**Formation energy, density of states near the Fermi level, volume per atom and density for a set of crystals that contain boron**

The table lists the formation energy, density of states near the Fermi level, volume per atom and density of 21 crystals that contain boron, calculated with rev-vdW-DF2 in VASP.

```
crystal    structure  formation energy (eV/atom)  DOS within 0.2 eV of the Fermi level (states/eV per atom)  volume per atom (Å³)  density (g/cm³)
CrB         I4_1/amd                      -0.535                                                        0.5                  8.24            6.328
YAl2BN4         P3m1                      -0.596                                                        0.2                  9.19            4.738
AlInB2N4        P3m1                      -0.051                                                        0.1                  9.22            4.939
FeBN2          P-3m1                      -0.467                                                        0.4                  9.72            4.042
GaInB2N4        P3m1                       0.021                                                        0.6                 10.20            5.333
WB          I4_1/amd                      -0.366                                                        0.3                 10.42           15.511
B2AsN           C2/m                      -0.122                                                        0.1                 10.94            4.196
AlB4AsN4          Cm                      -0.608                                                        0.1                 11.97            2.791
TiBPN          P-6m2                      -0.650                                                        0.3                 12.12            3.549
BSbN2           Cmm2                       0.241                                                        0.4                 12.73            5.236
In2B2AsN3      P-6m2                       0.611                                                        0.3                 13.51            5.658
NiBPN          P-6m2                       0.380                                                        0.5                 13.69            3.473
AlB3Sb2N2       P3m1                       0.262                                                        0.2                 14.59            4.707
Ga2BSbN4       P-6m2                       0.741                                                        0.2                 14.77            4.609
AlB3Sb2N2       Pmm2                       0.316                                                        0.1                 15.04            4.568
GaB4As5          R3m                       0.063                                                        0.1                 15.53            5.213
AlB4As5          R3m                       0.034                                                        0.1                 15.56            4.746
InB4As5          R3m                       0.090                                                        0.2                 16.75            5.280
InBPN           Pmm2                       0.573                                                        0.4                 18.04            3.926
AlBP2           Pmma                       0.120                                                        0.0                 19.25            2.151
AlBAs2          Cmm2                       0.400                                                        0.1                 22.67            3.436
```

AlBAs2 has the largest volume per atom of all entries, 22.67 Å³, while CrB has the smallest volume per atom, 8.24 Å³. Crystals with a higher formation energy tend to have a larger volume per atom, although not without exception. An exception is In2B2AsN3: its formation energy is higher than that of InB4As5 (0.611 eV/atom against 0.090 eV/atom), yet its volume per atom is smaller (13.51 Å³ against 16.75 Å³).